Calculations with MACE-MPA-0 in MACE gave the Poisson's ratio, volume per atom, elastic constant C13 and density shown here. The table contains 8 crystals that contain copper.

<table>
<tr><th>crystal</th><th>Poisson's ratio</th><th>volume per atom (Å³)</th><th>C13 (GPa)</th><th>density (g/cm³)</th></tr>
<tr><td>Ti3Ta2CuRu4 (P4mm)</td><td>0.34</td><td>15.05</td><td>151</td><td>10.74</td></tr>
<tr><td>TaCu (R-3m)</td><td>0.39</td><td>15.27</td><td>86</td><td>13.29</td></tr>
<tr><td>Fe2NiCu (P3m1)</td><td>0.35</td><td>11.85</td><td>79</td><td>8.20</td></tr>
<tr><td>In2CuBiSe2 (I-4m2)</td><td>0.35</td><td>29.67</td><td>39</td><td>6.16</td></tr>
<tr><td>Sc4CuAg3O8 (R-3m)</td><td>0.37</td><td>14.01</td><td>73</td><td>5.15</td></tr>
<tr><td>Ti2CuRu (P4/mmm)</td><td>0.33</td><td>14.44</td><td>114</td><td>7.49</td></tr>
<tr><td>AlInCu2S4 (P-3m1)</td><td>0.39</td><td>20.96</td><td>42</td><td>3.93</td></tr>
<tr><td>CuIr (P-3m1)</td><td>0.32</td><td>13.46</td><td>141</td><td>15.77</td></tr>
</table>

The largest value of the elastic constant C13 is 151 GPa, for Ti3Ta2CuRu4. The smallest is 39 GPa, for In2CuBiSe2. As a rule, a higher density comes with a higher elastic constant C13. The trend is clear but not strict. TaCu and Ti3Ta2CuRu4 form an exception. The density of TaCu is 13.29 g/cm³, against 10.74 g/cm³ for Ti3Ta2CuRu4. The elastic constant C13 of TaCu is 86 GPa, which is lower than the 151 GPa of Ti3Ta2CuRu4.